For 10 crystals of three elements, the band gap and mean nearest-neighbour distance were calculated with AM05, using SIESTA, and are collected in the following table. The column with the mean atomic mass is given by the formula alone and is not a calculated result.

| crystal | band gap (eV) | mean nearest-neighbour distance (Å) | mean atomic mass (u) |
|---|---|---|---|
| ZrInCu2 (Heusler) | 0.00 | 2.75 | 83.28 |
| SrCo2As2 (I4/mmm) | 0.00 | 2.50 | 71.07 |
| Ge5SnPb4 (I-4) | 0.00 | 2.72 | 131.07 |
| Na2MoO4 (spinel) | 4.28 | 1.96 | 29.42 |
| Al2B3Sb5 (I-4m2) | 0.25 | 2.39 | 69.52 |
| MgGeAs2 (P3m1) | 0.00 | 2.47 | 61.69 |
| K2PbO2 (Immm) | 0.16 | 2.55 | 63.48 |
| Mg2SnO4 (Imma) | 2.40 | 2.04 | 33.05 |
| CaCdF4 (P4/mmm) | 4.26 | 2.34 | 38.08 |
| CaCuO2 (P4/mmm) | 0.00 | 2.06 | 33.91 |

The mean atomic mass and the mean nearest-neighbour distance broadly rise together: the crystals with a higher mean atomic mass mostly have a larger mean nearest-neighbour distance. An exception is seen with SrCo2As2 and K2PbO2: SrCo2As2 has the higher mean atomic mass (71.07 u against 63.48 u), yet its mean nearest-neighbour distance (2.50 Å) is smaller than that of K2PbO2 (2.55 Å).

With AM05, band gaps are usually found to be smaller than the measured values.